Calculated maximum atomic spin moment, band gap on the k-point mesh and volume per atom of crystals that contain cobalt

The table below contains 17 crystals that contain cobalt, together with their maximum atomic spin moment, band gap on the k-point mesh and volume per atom as calculated in VASP with PBE+U. Gaps under 0.1 eV are given as zero. The mean atomic masses are obtained from the formulas, not from the calculations.

```
crystal        structure  max. spin moment of an atom (μB)  gap on the k-point mesh (eV)  mean atomic mass (u)  volume per atom (Å³)
MnCo3B4O12           R-3                               3.3                          0.72                  23.3                   8.9
Li5Mn5Co2O12          C2                               4.5                          0.74                  25.8                   9.5
NaTi2CoO6           P4mm                               1.8                          1.57                  27.4                  13.6
Ca4Cr6CoO16        I-4m2                               3.5                          0.65                  29.2                  15.2
Ti2Mn3CoO8    I2_12_12_1                               4.6                          1.56                  32.0                  11.9
BaCo2B2O7             C2                               3.0                          1.58                  32.4                  16.0
Y2Al2Co2O9          Pbam                               2.9                          1.60                  32.9                  12.3
YCo3Ni4O12          Im-3                               2.0                          0.00                  34.6                   9.7
Na2LuCoF7           Imma                               2.8                          3.53                  37.5                  14.5
CsTiCoO4              Cm                               2.9                          1.52                  43.4                  19.6
CoAg2GeO4             Pc                               2.7                          0.22                  51.4                  14.3
Ba2SrCo2O6        I4/mmm                               2.9                          0.94                  52.4                  15.1
Sr3CoPtO6             Cc                               2.7                          2.28                  55.7                  14.0
Cs2RbCoF5         P4/mbm                               2.7                          3.17                  56.1                  23.5
Lu2CoO4             Pnma                               2.6                          2.20                  67.6                  13.9
Tl2CoAgF6           C2/m                               2.5                          0.00                  69.0                  16.1
Gd12AlGaCo4         Immm                               7.0                          0.00                 123.3                  25.6
```

The volume per atom ranges from 8.9 Å³ for MnCo3B4O12 to 25.6 Å³ for Gd12AlGaCo4. In most cases, the crystals with a higher mean atomic mass are also those with a larger volume per atom.

The tendency does not hold for every pair. For Lu2CoO4, the mean atomic mass is higher than for BaCo2B2O7 (67.6 u and 32.4 u), but the volume per atom is smaller (13.9 Å³ and 16.0 Å³). For Sr3CoPtO6 and Cs2RbCoF5, the mean atomic mass is nearly equal (55.7 u and 56.1 u), while the volume per atom differs markedly (14.0 Å³ and 23.5 Å³). Among the crystals listed, 13 contain oxygen. Their mean volume per atom is 13.4 Å³, compared with 19.9 Å³ for the rest.